In the table below are the ionisation energy, mean nearest-neighbour distance and in-plane Young's modulus of 8 single layers. These values were not taken from elsewhere but calculated by us with PW91 in SIESTA 5.4.2.

| crystal | ionisation energy (eV) | mean nearest-neighbour distance (Å) | in-plane Young's modulus (N/m) |
|---|---|---|---|
| CaO | 3.46 | 2.351 | 128 |
| GeO | 5.49 | 1.956 | 69 |
| SnO | 5.08 | 2.176 | 64 |
| GeTe | 4.37 | 2.773 | 41 |
| GeSe | 4.75 | 2.585 | 34 |
| PbCl2 | 7.49 | 2.956 | 16 |
| PbBr2 | 7.15 | 3.091 | 14 |
| PbI2 | 6.53 | 3.286 | 14 |

The mean in-plane Young's modulus of the 3 crystals that contain oxygen is 87 N/m. The crystals that remain have a mean in-plane Young's modulus of 24 N/m. The table suggests that a larger mean nearest-neighbour distance goes, more often than not, with a lower in-plane Young's modulus. Against this trend, CaO combines a larger mean nearest-neighbour distance than GeO (2.351 Å versus 1.956 Å) with an in-plane Young's modulus that is higher (128 N/m versus 69 N/m).